We calculated the mean nearest-neighbour distances of 19 crystals that contain silicon using PBEsol as implemented in GPAW. The table below collects the values. The column of mean atomic masses derived from the formulas, not from the calculations.

| crystal | structure | mean atomic mass (u) | mean nearest-neighbour distance (Å) |
|---|---|---|---|
| ZnIn2SiO6 | P-6m2 | 41.91 | 1.9049 |
| BaPtSi | P2_13 | 120.17 | 2.6297 |
| NbPtSi | half-Heusler | 105.36 | 2.5744 |
| SrSi2 | P4_132 | 47.93 | 2.6656 |
| Si4GeSn3C8 | R3m | 39.82 | 1.9377 |
| SiGePb2 | P-4m2 | 128.78 | 2.6950 |
| LuYSi2O7 | C2 | 39.28 | 1.7476 |
| CdAgAuSiSe4 | I-4 | 95.15 | 2.4249 |
| TiTaSi2Ge2 | C2 | 71.71 | 2.5770 |
| Fe4Co2SiGe | P-4m2 | 55.25 | 2.4173 |
| TiSi2 | Cmcm | 34.68 | 2.4897 |
| NbW2MoSi6Ge2 | Pm | 72.53 | 2.6190 |
| Ni2Ir2Si3Ge | Pm | 82.34 | 2.3507 |
| Si6Ge3Sn3N16 | P1 | 34.52 | 1.7771 |
| TiMoSi2 | Pmm2 | 50.00 | 2.6018 |
| CaTiSiO5 | C2/c | 24.50 | 1.7801 |
| FeCu2SiTe4 | Fmm2 | 90.18 | 2.5355 |
| Si3GeO8 | Cmmm | 23.74 | 1.7889 |
| SiGe7 | Amm2 | 67.06 | 2.4343 |

Broadly, the crystals with the larger mean nearest-neighbour distances were also those with the higher mean atomic masses. Not every pair followed this tendency. SrSi2 had the larger mean nearest-neighbour distance (2.6656 Å against 2.4249 Å for CdAgAuSiSe4), yet its mean atomic mass was lower: 47.93 u against 95.15 u. No crystal in the table exceeded the mean nearest-neighbour distance of SiGePb2, which came to 2.6950 Å, and none fell below the 1.7476 Å of LuYSi2O7.